**Crystals that contain palladium: densities of states near the Fermi level**

The table lists densities of states near the Fermi level for 11 crystals that contain palladium, calculated with r2SCAN+rVV10 in the unnamed code. Geometry relaxation was done separately, with PBEsol. Mean atomic masses are taken from the formulas, not from the calculations.

```
crystal,mean atomic mass (u),DOS within 0.2 eV of the Fermi level (states/eV per atom)
Ti2PdIrSi4 (Pm),63,0.395
Ni3Pd4 (R-3m),86,0.903
Pd2Pt2Si3Ge (Pm),95,0.229
PdIrSi (Amm2),109,0.403
Au3Pd3Sn2 (R-3m),143,0.341
Cu3Pd3Sn2 (R3m),93,0.325
Co2Ni2PdPt (P3m1),89,1.006
PdRuSi (Amm2),79,0.513
CoPdSi (Amm2),64,0.403
In3Pd (Immm),113,0.373
NiPdSi (Amm2),64,0.239
```

Density of states near the Fermi level: maximum 1.006 states/eV per atom (Co2Ni2PdPt), minimum 0.229 states/eV per atom (Pd2Pt2Si3Ge). In this table, density of states near the Fermi level does not follow mean atomic mass in any clear way. Mean density of states near the Fermi level: 0.716 states/eV per atom for the 3 crystals that contain nickel, 0.373 states/eV per atom for the rest.